For this comparison I took 11 films that contain zinc and calculated their work function and mean nearest-neighbour distance with PBE, using VASP 6.6.1.

```
crystal,crystal structure,film,work function (eV),mean nearest-neighbour distance (Å)
ZnNi4HgSi2(110),–,"8 Å, Zn at the surface",4.5,2.41
CaZn2Si2(100),Imm2,4.1 Å,3.9,2.65
MnZn3(0001),P6_3/mmc,4.3 Å,4.3,2.61
CaZn3Se4(010),Amm2,5.1 Å,5.1,2.45
MgZn(100),Pmmn,9.3 Å,3.5,2.77
YZn2Cu3(110),–,"7 Å, Zn at the surface",4.1,2.71
Mg2Zn(101),I4/mmm,9.3 Å,3.7,2.86
ZnPd2(010),Pnma,4.2 Å,4.7,2.60
ZnIn2(101),I4/mcm,4.3 Å,4.0,2.83
HfZnPd(110),–,"10 Å, Zn at the surface",4.1,2.71
Zr10Zn3Cd2(100),–,"8 Å, Cd at the surface",3.4,2.95
```

CaZn3Se4(010) has the largest work function here (5.1 eV), while Zr10Zn3Cd2(100) sits at the other end with 3.4 eV. I see a general tendency for the work function to be smaller when the mean nearest-neighbour distance is larger. It is a tendency, not a law. YZn2Cu3(110) and CaZn2Si2(100) break the pattern. With 2.71 Å, YZn2Cu3(110) has the larger mean nearest-neighbour distance (against 2.65 Å for CaZn2Si2(100)), while its work function of 4.1 eV is larger than the 3.9 eV of CaZn2Si2(100).